**Results for point defects in crystals that contain oxygen: maximum atomic spin moment and gap between filled and empty levels**

The table below lists the maximum atomic spin moment and gap between filled and empty levels of 11 point defects in crystals that contain oxygen. All values were calculated with DD-RSH-CAM in the unnamed code. All calculations used structures that had been relaxed beforehand with HSE06.

| crystal | crystal structure | defect | max. spin moment of an atom (μB) | gap between filled and empty levels (eV) |
|---|---|---|---|---|
| LaCO | C2/m | P-doped, cell of 24 atoms | 0.2 | 1.8 |
| PbTiO3 | P2_1/m | Bi-doped, cell of 30 atoms | 0.2 | 1.9 |
| In2Ge2O7 | C2/m | Bi-doped, cell of 33 atoms | 0.3 | 2.7 |
| Al2O3 | C2/m | P-doped, cell of 60 atoms | 0.4 | 3.3 |
| MgMoO4 | C2/m | Ta-doped, cell of 24 atoms | 0.5 | 3.6 |
| BeO | P4_2/mnm | Sb-doped, cell of 64 atoms | 0.2 | 3.8 |
| Nb2O5 | C2/c | Pt-doped, cell of 28 atoms | 0.8 | 3.8 |
| In2O3 | R-3c | 6.25% Cu | 1.4 | 4.0 |
| MnNiHO3 | Cmc2_1 | Au-doped, cell of 24 atoms | 3.6 | 4.0 |
| Ba2SnO4 | I4/mmm | V-doped, cell of 35 atoms | 0.9 | 5.9 |
| KPH2O4 | Fdd2 | Ge-doped, cell of 32 atoms | 0.5 | 6.3 |

In most cases, a larger maximum atomic spin moment goes together with a larger gap between filled and empty levels. Comparing P-doped Al2O3 with Sb-doped BeO shows an exception. The maximum atomic spin moment of P-doped Al2O3 is larger (0.4 μB against 0.2 μB), while its gap between filled and empty levels is smaller (3.3 eV against 3.8 eV).